The table lists the formation energy and volume per atom of 14 crystals of four elements, all calculated with PBE in the unnamed plane-wave code.

| crystal | structure | formation energy (eV/atom) | volume per atom (Å³) |
|---|---|---|---|
| Pb4Te2SeS | Fmmm | -0.46 | 31.95 |
| CaMg2HgTe4 | R3m | -0.76 | 28.98 |
| Na6ZnAlSn | C2/m | -0.03 | 28.62 |
| GeSb2Te2S2 | I-4m2 | 0.00 | 27.18 |
| FeAuTeO | Cmme | -0.30 | 19.34 |
| ZrZnAgC2 | I-4m2 | 0.46 | 19.15 |
| KScHf2O6 | C2/m | -3.11 | 16.10 |
| Pt7IrSi6Ge2 | Pm | -0.62 | 15.60 |
| VCoRuSi6 | P3m1 | -0.27 | 14.38 |
| Sc2CdPbO6 | P-6m2 | -1.94 | 14.08 |
| AlAuSb4O12 | P2/m | -1.22 | 12.45 |
| MgZn3Sn2O8 | Pm | -1.65 | 11.99 |
| NbW2CN2 | P3m1 | -0.43 | 10.64 |
| Fe4NiPd3B8 | Cm | -0.21 | 8.83 |

Of all entries, Pb4Te2SeS shows the largest volume per atom (31.95 Å³), while Fe4NiPd3B8 shows the smallest volume per atom (8.83 Å³). Here the volume per atom gives no clear guide to the formation energy. Splitting the table, we find a mean volume per atom of 26.86 Å³ among the 4 crystals that contain tellurium and 15.18 Å³ among the remaining ones.

With PBE, volumes usually come out slightly too large. This lowers the densities slightly.